**Surface energy and mean nearest-neighbour distance of films that contain silicon**

Using MACE and MACE-MPA-0, the surface energy and mean nearest-neighbour distance were calculated for 11 films that contain silicon, as listed in the table below.

```
crystal            crystal structure    film  surface energy (J/m²)  mean nearest-neighbour distance (Å)
SiCO4(110)                    C222_1   4.4 Å                   0.57                                1.441
SnSiO4(100)                      I-4  13.1 Å                   0.70                                1.701
SiGeO4(010)                     Cmmm  12.2 Å                   0.96                                1.817
MgSiO3(0001)                     R-3   9.2 Å                   1.01                                1.824
Ni3Si2Ge(001)                   Pmmn   9.5 Å                   1.64                                2.327
NbNiSi(110)             half-Heusler   7.9 Å                   2.05                                2.389
Ti2NiPtSi2(010)               P2_1/m   3.7 Å                   2.13                                2.426
ZrTiSi2(100)                  Pmn2_1   7.4 Å                   1.87                                2.503
W2MoSi6(001)                    C2/m  17.9 Å                   2.60                                2.553
WMoSi4(001)                 I4_1/amd  11.7 Å                   2.25                                2.574
La2CuAgSi2(11-20)              P-6m2   8.5 Å                   1.03                                2.637
```

In general, where the surface energy is higher, the mean nearest-neighbour distance is larger too, with some exceptions. It does not hold for Ti2NiPtSi2(010) and La2CuAgSi2(11-20). Here the crystal with the higher surface energy, Ti2NiPtSi2(010) (2.13 J/m² against 1.03 J/m²), is also the one whose mean nearest-neighbour distance is smaller (2.426 Å against 2.637 Å). With a surface energy of 1.01 J/m², MgSiO3(0001) is very close to La2CuAgSi2(11-20) at 1.03 J/m². In mean nearest-neighbour distance, however, the two are well apart, at 1.824 Å and 2.637 Å.